## Calculated values of band gap, density and volume per atom for a set of crystals that contain oxygen

We ran LDA calculations in the unnamed code for 6 crystals that contain oxygen, and the table shows the resulting band gap, density and volume per atom. No calculation was needed for the mean atomic mass, because it is set by the formula of each crystal.

| crystal | band gap (eV) | density (g/cm³) | mean atomic mass (u) | volume per atom (Å³) |
|---|---|---|---|---|
| SiO2 (P6_522) | 5.66 | 1.87 | 20 | 17.8 |
| SiO2 (Pmma) | 5.42 | 1.92 | 20 | 17.4 |
| Al2O3 (Pnnm) | 3.47 | 2.59 | 20 | 13.1 |
| TiO2 (anatase) | 2.08 | 4.01 | 27 | 11.0 |
| EuO (rock salt) | 0.00 | 8.83 | 84 | 15.8 |
| Sr2IrO4 (I4_1/acd) | 0.00 | 7.75 | 62 | 13.2 |

There is a general trend in the table for the density to be lower where the band gap is larger.